**Data set on crystals of space group Amm2, with maximum zone-centre phonon frequency without LO shift, minimum optical phonon frequency and formation energy**

For 11 crystals of space group Amm2, maximum zone-centre phonon frequency without LO shift, minimum optical phonon frequency and formation energy were calculated with MACE-MPA-0 in MACE and are given in the table.

```
crystal,"max. phonon at Γ, no LO shift (cm⁻¹)",min. optical phonon at Γ (cm⁻¹),formation energy (eV/atom)
Ta2NbCN2,567.50,111.24,-0.74
Mn3W3B4,663.94,110.67,-0.42
Y2Fe5Ni5,288.24,87.52,-0.17
FeIrP,408.62,73.65,-0.37
NiIrSi,406.90,70.38,-0.47
Zr2ZnNi2Ge,266.68,64.23,-0.47
FeCoP,402.32,62.17,-0.51
Ca8Bi3PO2,350.68,22.14,-1.58
K4BiPO5,987.19,-55.41,-1.62
CaZr3Pb2O9,766.08,-56.83,-2.82
BaNb6O16,830.33,-266.85,-2.78
```

The highest formation energy was found for Y2Fe5Ni5, at -0.17 eV/atom. The lowest formation energy was that of CaZr3Pb2O9, at -2.82 eV/atom. In most pairs of crystals, the one with the higher formation energy also had the higher minimum optical phonon frequency. FeIrP and Ta2NbCN2 did not fit the tendency. FeIrP had the higher formation energy, -0.37 eV/atom against -0.74 eV/atom, and still the lower minimum optical phonon frequency, 73.65 cm⁻¹ against 111.24 cm⁻¹. Crystals that contain oxygen, 4 in all, averaged -2.20 eV/atom in formation energy, against -0.45 eV/atom for the remaining ones. CaZr3Pb2O9 and BaNb6O16 had nearly the same formation energy (-2.82 eV/atom and -2.78 eV/atom) but clearly different minimum optical phonon frequency: -56.83 cm⁻¹ against -266.85 cm⁻¹.

Negative values in the phonon table stood for imaginary frequencies. Where they appeared, the structure was not stable in the form given.